Results for crystals of three elements: net spin moment per atom and degree of spin polarisation near the Fermi level

Below are 13 crystals of three elements. Their net spin moment per atom and degree of spin polarisation near the Fermi level come from LDA (VWN) calculations run in FLEUR. All structures used here come from an earlier relaxation with PBE+D3(BJ). Unlike the other columns, the mean atomic mass comes from the formula, not from the calculations.

| crystal | structure | net moment per atom (μB) | degree of spin polarisation (%) | mean atomic mass (u) |
|---|---|---|---|---|
| TiVS4 | P-3m1 | 0.0 | 3 | 37.8 |
| NbVS4 | P-6m2 | 0.1 | 15 | 45.3 |
| TiVTe4 | P2/m | 0.1 | 26 | 101.5 |
| HfVS4 | P2/m | 0.2 | 59 | 59.6 |
| TaVTe4 | P2/m | 0.2 | 6 | 123.7 |
| HfVSe4 | P2/m | 0.2 | 52 | 90.9 |
| ZrVO4 | P-3m1 | 0.2 | 100 | 34.4 |
| VPtS4 | P2/m | 0.2 | 72 | 62.4 |
| V2Se3S | P3m1 | 0.2 | 15 | 61.8 |
| VSnSe4 | P-3m1 | 0.2 | 63 | 80.9 |
| HfVTe4 | P2/m | 0.2 | 52 | 123.3 |
| VPtTe4 | P2/m | 0.3 | 48 | 126.1 |
| Fe4Te3Se | P4mm | 0.9 | 5 | 85.6 |

Of the crystals in the table, ZrVO4 has the highest degree of spin polarisation near the Fermi level, 100 %, and TiVS4 the lowest, 3 %. The degrees of spin polarisation near the Fermi level do not follow the net spin moments per atom in any clear way in these data.